# Density of states near the Fermi level, density and volume per atom of crystals of three elements, computed values

For 10 crystals of three elements, the density of states near the Fermi level, density and volume per atom given here were obtained from PBEsol calculations carried out with VASP.

| crystal | structure | DOS within 0.2 eV of the Fermi level (states/eV per atom) | density (g/cm³) | volume per atom (Å³) |
|---|---|---|---|---|
| CuPtW6 | Pm-3 | 0.885 | 18.66 | 15.15 |
| Hf2CN | Pnnm | 0.323 | 13.47 | 11.80 |
| ZrTa3Si4 | Pm | 0.491 | 9.97 | 15.53 |
| TaRuO4 | Cmmm | 0.655 | 8.64 | 11.09 |
| VFeB | P-62m | 0.825 | 7.06 | 9.21 |
| Zn4Te3Se | Pm-3m | 0.472 | 6.93 | 21.68 |
| ZrVC2 | R-3m | 0.435 | 6.48 | 10.65 |
| AlIn3As4 | Pmmm | 0.367 | 6.31 | 22.07 |
| Al5NiCu2 | Pmm2 | 0.384 | 4.86 | 13.71 |
| Ni3Si5P | P3m1 | 0.313 | 4.86 | 13.20 |

Across these entries, the volume per atom does not follow the density of states near the Fermi level in any recognizable way.